# A comparison of minimum optical phonon frequency and lattice parameter a among crystals of space group P6_3/mmc that contain nitrogen

Using PBEsol calculations run in VASP, the minimum optical phonon frequency and lattice parameter a were determined for 8 crystals of space group P6_3/mmc that contain nitrogen. The results are shown below.

| crystal | min. optical phonon at Γ (cm⁻¹) | a (Å) |
|---|---|---|
| AlW2N | 15.6 | 2.814 |
| TaN | 105.8 | 2.909 |
| ScN | 240.2 | 3.697 |
| WMoN2 | 80.7 | 2.832 |
| Sn2SN2 | −36.9 | 3.559 |
| YN | 119.5 | 3.988 |
| LaN | −239.5 | 4.261 |
| MoN2 | 161.8 | 2.892 |

The minimum optical phonon frequency ranges from −239.5 cm⁻¹ for LaN to 240.2 cm⁻¹ for ScN. Comparing the minimum optical phonon frequency with the lattice parameter a across the table reveals no clear trend. For ScN 240.2 cm⁻¹, YN 119.5 cm⁻¹, LaN −239.5 cm⁻¹, each step down the group of the varying element lowers the minimum optical phonon frequency. It is worth reading the phonon table with one convention in mind. Imaginary frequencies are listed as negative numbers, and a structure that has one is not stable in this form.